## Calculated density of states near the Fermi level, mean nearest-neighbour distance and work function of films with (11-20) faces that contain niobium

The following table lists 8 films with (11-20) faces that contain niobium together with their density of states near the Fermi level, mean nearest-neighbour distance and work function, values that were obtained from PBEsol calculations carried out in VASP.

```
crystal          crystal structure                    film  DOS within 0.2 eV of the Fermi level (states/eV per atom)  mean nearest-neighbour distance (Å)  work function (eV)
TiNbCN(11-20)                  R3m                   9.2 Å                                                      0.363                               2.0752                3.62
ZrNbC2(11-20)                 R-3m                   9.6 Å                                                      0.373                               2.1679                3.56
Ta3Nb2N5(11-20)                  –  7 Å, Nb at the surface                                                      0.538                               2.1374                4.07
TaNbCN(11-20)                 P3m1                   8.9 Å                                                      0.571                               2.1335                4.26
NbVN2(11-20)                  P3m1                   7.7 Å                                                      0.600                               1.8931                3.90
TiNbAlC(11-20)               P-3m1                   6.1 Å                                                      0.719                               2.2132                3.44
TaNbN(11-20)                  P3m1                   4.6 Å                                                      0.764                               2.0562                3.60
Zr3Nb2(11-20)                    –  8 Å, Nb at the surface                                                      1.400                               2.7476                4.17
```

The highest density of states near the Fermi level in the table is found for Zr3Nb2(11-20), namely 1.400 states/eV per atom, and the lowest for TiNbCN(11-20), namely 0.363 states/eV per atom. For the crystals considered here, knowing the mean nearest-neighbour distance says little about the density of states near the Fermi level, as no consistent relation between them can be seen. For the 4 crystals that contain carbon, the density of states near the Fermi level averages 0.506 states/eV per atom, whereas for the remaining crystals it averages 0.826 states/eV per atom.